The table below holds the density and volume per atom of 13 crystals that contain lithium. All values were calculated with AM05 in VASP.

```
crystal    structure  density (g/cm³)  volume per atom (Å³)
CsLiCrO4       F-43m              3.1                  19.7
LiGaTe2          R3m              4.6                  29.8
Li3Sb         P4/mmm              3.3                  18.0
CsLiSO          P3m1              3.0                  25.6
Li7Pb2          Cmmm              4.6                  18.7
Li2MnN2        P-3m1              3.9                   8.3
LiAl           Fd-3m              1.8                  15.8
Li2GeC      P6_3/mmc              3.2                  12.7
LiAg       CsCl type              6.3                  15.1
LiTaO3          R-3c              7.3                  10.7
LiNbO3           R-3              4.3                  11.4
Li6WSiTe8      P-42m              3.6                  36.6
LiGePb      P6_3/mmc              7.2                  22.1
```

The density ranges from 1.8 g/cm³ for LiAl to 7.3 g/cm³ for LiTaO3. The values of density and volume per atom in the table appear unrelated. The relation used here is density = 1.6605 × mean atomic mass / volume per atom, with mass in u, volume in Å³ and density in g/cm³.